Electron affinity, minimum direct gap and ionisation energy of films with (001) faces that contain oxygen

For 14 films with (001) faces that contain oxygen, electron affinity, minimum direct gap and ionisation energy were calculated with r2SCAN in VASP 6.6.1, and the table gives the results. Before these calculations, all structures had been relaxed with PBEsol.

| crystal | crystal structure | film | electron affinity (eV) | minimum direct gap (eV) | ionisation energy (eV) |
|---|---|---|---|---|---|
| Ti2SeO3(001) | – | 9 Å, Se at the surface | 5.02 | 2.126 | 6.956 |
| SiGeN2O(001) | P2_1 | 9.6 Å | 3.56 | 3.442 | 6.746 |
| NaTaO3(001) | Pnma | 10.9 Å | 3.21 | 3.423 | 6.634 |
| GeO2(001) | I4_1/amd | 13.7 Å | 6.51 | 0.552 | 6.901 |
| CO2(001) | P4_12_12 | 7.0 Å | 3.56 | 6.162 | 9.571 |
| TiMoN2O2(001) | C2/m | 6.3 Å | 4.87 | 1.994 | 6.544 |
| Ca3Mo3Se4O8(001) | – | 8 Å, Se at the surface | 4.84 | 1.162 | 5.999 |
| MgHfTiO5(001) | C2/m | 10.1 Å | 3.72 | 2.414 | 5.913 |
| HfTiO4(001) | C2/m | 12.9 Å | 3.43 | 3.673 | 7.018 |
| ZrGeO4(001) | – | 10 Å, O at the surface | 3.37 | 4.544 | 7.859 |
| CaO(001) | rock salt | 7.2 Å | 0.89 | 3.342 | 4.228 |
| Si5Se2O8(001) | – | 9 Å, Se at the surface | 3.91 | 2.918 | 6.774 |
| Mg2ZnO3(001) | I4/mmm | 19.0 Å | 1.81 | 3.890 | 4.635 |
| CaMoO4(001) | – | 8 Å, O at the surface | 4.07 | 3.717 | 7.787 |

Crystals with a larger electron affinity mostly have a smaller minimum direct gap. An exception is CO2(001). Its electron affinity, 3.56 eV, is larger than that of CaO(001), 0.89 eV, but its minimum direct gap, 6.162 eV, is larger than the 3.342 eV of CaO(001). The minimum direct gap is largest for CO2(001) and smallest for GeO2(001). The minimum direct gap averages 2.069 eV among the 3 crystals that contain selenium and 3.378 eV among the rest.